Calculations with SevenNet-l3i5 in SevenNet 0.13.0 gave the lattice parameter a and minimum optical phonon frequency of the 9 crystals of space group P-4m2 that contain phosphorus shown below. Mean atomic masses are taken from the formulas, not from the calculations.

```
crystal,a (Å),min. optical phonon at Γ (cm⁻¹),mean atomic mass (u)
Hf4Ni3P8,3.578,-96.57,75.86
Zr4Ni3P8,3.592,-80.70,52.58
In3AgP2Te2,4.360,28.71,96.18
NaIn3P2Te2,4.343,32.79,85.57
Zn3Sn2PbP6,4.092,44.44,68.88
CdPbP2,4.307,53.28,95.39
CdSnP2,4.171,62.35,73.27
Ga4AsP3,3.929,74.70,55.84
GaInP2,4.045,94.71,61.62
```

At the two ends of the range in lattice parameter a stand In3AgP2Te2, with 4.360 Å, and Hf4Ni3P8, with 3.578 Å. Crystals with a larger lattice parameter a tend to have a higher mean atomic mass as well. GaInP2 and Hf4Ni3P8 depart from this. GaInP2 has the larger lattice parameter a (4.045 Å against 3.578 Å), yet its mean atomic mass is lower (61.62 u against 75.86 u). The 3 crystals that contain indium have a mean lattice parameter a of 4.249 Å, against 3.945 Å for the others. Imaginary phonon frequencies are listed here as negative values. A structure with one or more of them is not stable in this form. It should be kept in mind that such calculations do not establish whether these crystals can all be made. Some exist only on paper.